Heat capacity at 300 K, elastic constant C12 and elastic constant C13 across crystals that contain molybdenum

For 12 crystals that contain molybdenum we have calculated the heat capacity at 300 K, elastic constant C12 and elastic constant C13 with PET-OMAD-S, and the runs were done in UPET 0.3.1. The results are tabulated below.

```
crystal	structure	isobaric heat capacity at 300 K (J/(K·mol of atoms))	C12 (GPa)	C13 (GPa)
MoSiGe	I4mm	23	109.52	92
TiRu6Mo	P4/mmm	24	218.53	219
Al3Mo2	I4/mmm	22	149.43	96
MoB	I4_1/amd	19	182.02	182
TaMo	P4/nmm	24	157.32	156
MoP	WC type	21	126.32	186
TiMo2	I4/mmm	23	131.21	133
MoSb	WC type	24	88.31	148
WMo	P4/nmm	24	200.16	198
MoPbO4	I4_1/a	20	67.08	50
MoAs	I4_1md	23	177.53	145
Al5Mo	P6_322	22	62.34	69
```

On the whole, crystals with a higher elastic constant C12 also have a higher elastic constant C13. The tendency is not without exceptions. Compare MoAs and MoP. Although MoAs has the higher elastic constant C12 (177.53 GPa, with 126.32 GPa for MoP), its elastic constant C13 is lower, at 145 GPa against 186 GPa. The same happens with Al3Mo2 and MoSb. With 149.43 GPa for Al3Mo2 against 88.31 GPa for MoSb, Al3Mo2 has the higher elastic constant C12, and still its elastic constant C13 (96 GPa) is lower than that of MoSb (148 GPa).